Lattice parameter a and effective electron mass computed for crystals of space group Pnma that contain bromine

For 11 crystals of space group Pnma that contain bromine, the lattice parameter a and effective electron mass were calculated at the r2SCAN level using VASP. The results are collected in the following table. The mean atomic mass column is derived from the formula of each crystal, not calculated.

\begin{tabular}{lrrr}
\hline
crystal & a (Å) & electron mass (mₑ) & mean atomic mass (u) \\
\hline
MgInBr3 & 9.60 & 0.543 & 75.77 \\
CaInBr3 & 10.01 & 0.648 & 78.92 \\
CsSrBr3 & 9.88 & 0.362 & 92.05 \\
Cs2ZnBr4 & 10.30 & 0.381 & 92.97 \\
InCdBr3 & 9.68 & 0.713 & 93.39 \\
KPbBr3 & 8.56 & 0.668 & 97.20 \\
CsSnBr3 & 9.66 & 0.637 & 98.27 \\
CsBaBr3 & 8.66 & 0.376 & 101.99 \\
RbPbBr3 & 9.54 & 0.629 & 106.48 \\
BiSeBr & 8.08 & 0.348 & 122.62 \\
TlPbBr3 & 8.45 & 0.418 & 130.26 \\
\hline
\end{tabular}

Within this set, the effective electron mass does not follow the mean atomic mass in any clear way. Split the table into the 3 crystals that contain indium and the rest. The mean effective electron mass is 0.635 mₑ for the first group and 0.477 mₑ for the second.